### The lattice parameter a, minimum optical phonon frequency, formation energy and maximum zone-centre phonon frequency without LO shift of crystals of space group I-4m2 that contain selenium

The table below lists the lattice parameter a, minimum optical phonon frequency, formation energy and maximum zone-centre phonon frequency without LO shift of 8 crystals of space group I-4m2 that contain selenium. I calculated all values with PET-OMAD-S+D3(BJ) in UPET 0.3.1.

| crystal | a (Å) | min. optical phonon at Γ (cm⁻¹) | formation energy (eV/atom) | max. phonon at Γ, no LO shift (cm⁻¹) |
|---|---|---|---|---|
| Zn2BeSeS2 | 3.6759 | 68.5 | -0.84 | 559.03 |
| MgZn2SeS2 | 3.8820 | 69.5 | -0.98 | 376.12 |
| RbMg2AsSe | 4.6052 | 23.3 | -0.67 | 328.48 |
| Mg5Te3Se2 | 4.3673 | 33.0 | -0.91 | 303.76 |
| RbZn2AsSe | 4.4234 | -32.2 | -0.32 | 245.47 |
| Zn5Te3Se2 | 4.1295 | 41.1 | -0.41 | 227.79 |
| Cd5Te3Se2 | 4.4238 | 26.3 | -0.34 | 187.32 |
| SnBiSbSe4 | 5.7391 | -98.7 | -0.26 | 160.40 |

The formation energies range from -0.98 eV/atom for MgZn2SeS2 up to -0.26 eV/atom for SnBiSbSe4. The minimum optical phonon frequency and the formation energy largely move against each other: the higher the one, the lower the other, as a rule.

Zn2BeSeS2 and Mg5Te3Se2 break the pattern. With 68.5 cm⁻¹, Zn2BeSeS2 has the higher minimum optical phonon frequency (against 33.0 cm⁻¹ for Mg5Te3Se2), while its formation energy of -0.84 eV/atom is higher than the -0.91 eV/atom of Mg5Te3Se2. On average, the formation energy is -0.85 eV/atom for the 3 crystals that contain magnesium and -0.43 eV/atom for the rest.

Any minus sign in the phonon column should be read as an imaginary frequency, and I take it as a sign that the structure is unstable in this form.